### Results for crystals that contain magnesium: band gaps

For this report I calculated the band gaps of 11 crystals that contain magnesium with HSE06, using VASP, and the results are collected in the table. The atomic positions and cell shapes come from a relaxation that I had done before with r2SCAN. The mean atomic mass follows from the formula of each crystal and was not obtained from the calculations.

| crystal | mean atomic mass (u) | band gap (eV) |
|---|---|---|
| LiMgAs (half-Heusler) | 35.39 | 1.962 |
| Mg4Hg2Te4SeS (C2) | 93.32 | 1.734 |
| MgZnTe2 (P-4m2) | 86.22 | 2.504 |
| Mg3CdO4 (Pm-3m) | 31.17 | 2.701 |
| MgSiSbAs (I2_12_12_1) | 62.27 | 1.269 |
| Mg2Zn2CdSe5 (I-4m2) | 68.66 | 2.465 |
| MgZn2Te3 (P-3m1) | 89.64 | 0.000 |
| Mg4Se3S (P-6m2) | 45.77 | 3.166 |
| Mg4SeO3 (Pm-3m) | 28.02 | 4.671 |
| SrMg2N2 (P-3m1) | 32.85 | 2.925 |
| MgS (NiAs type) | 28.18 | 4.451 |

The band gap ranges from 0.000 eV for MgZn2Te3 to 4.671 eV for Mg4SeO3. In general I found that a larger band gap goes together with a lower mean atomic mass, but not in every case.

An example that breaks the pattern is MgZnTe2 compared with LiMgAs. Its band gap (2.504 eV) is larger than that of LiMgAs (1.962 eV), and still its mean atomic mass (86.22 u) is higher than the 35.39 u of LiMgAs. For the 3 crystals that contain tellurium, I got a mean band gap of 1.413 eV, compared with 2.951 eV for all other crystals in the table.

Whether all of these crystals can be made is not something calculations of this kind can show, and some are known only on paper.